### A survey of point defects in crystals that contain gallium: computed maximum gap near the Fermi level and substitution energy

The following table reports calculated values of the maximum gap near the Fermi level and substitution energy for 14 point defects in crystals that contain gallium, obtained at the PBE+D3(BJ) level in Quantum ESPRESSO.

\begin{tabular}{lrrrr}
\hline
crystal & crystal structure & defect & max. gap near the Fermi level (eV) & substitution energy (eV) \\
\hline
GaIn3Se2S2 & P3m1 & Al-doped, −3\% biaxial strain in the (0001) plane, cell of 32 atoms & 1.2 & -0.243 \\
GaInSe2 & P-6m2 & Al-doped, cell of 32 atoms & 0.5 & -0.222 \\
Ga4TeSeS2 & P3m1 & Br-doped, cell of 32 atoms & 0.7 & -0.201 \\
Ga2TeSe & P-6m2 & Br-doped, cell of 32 atoms & 0.2 & -0.187 \\
GaIn3Te2Se2 & P3m1 & Cl-doped, cell of 32 atoms & 0.2 & 0.129 \\
Ga4TeSe2S & P3m1 & P-doped, cell of 32 atoms & 0.3 & 0.593 \\
Ga2In2SeS3 & P3m1 & Br-doped, cell of 32 atoms & 0.6 & 0.769 \\
Ga4SeS3 & Cm & Zn-doped, cell of 32 atoms & 1.0 & 0.792 \\
GaInS2 & R3m & Cd-doped, cell of 28 atoms & 0.8 & 0.805 \\
GaIn3Se3S & P3m1 & Te-doped, cell of 32 atoms & 0.5 & 0.812 \\
GaInSeS & R3m & Cd-doped, cell of 28 atoms & 0.4 & 0.936 \\
GaSe & R3m & As-doped, −1\% biaxial strain in the (0001) plane, cell of 28 atoms & 0.7 & 1.442 \\
Ga3InSe2S2 & P3m1 & Sb-doped, cell of 32 atoms & 0.3 & 2.084 \\
Ga4Se3S & P3m1 & N-doped, cell of 32 atoms & 0.7 & 2.485 \\
\hline
\end{tabular}

- No consistent connection between the maximum gap near the Fermi level and the substitution energy emerges from these data.
- A mean substitution energy of 0.083 eV is found for the 4 crystals that contain tellurium, whereas the others reach an average of 0.966 eV.
- Al-doped GaIn3Se2S2 has the lowest substitution energy in the table, −0.243 eV, whereas that of N-doped Ga4Se3S, 2.485 eV, is the highest.

All defects considered here are neutral, with energies given for atoms exchanged with the pure elements.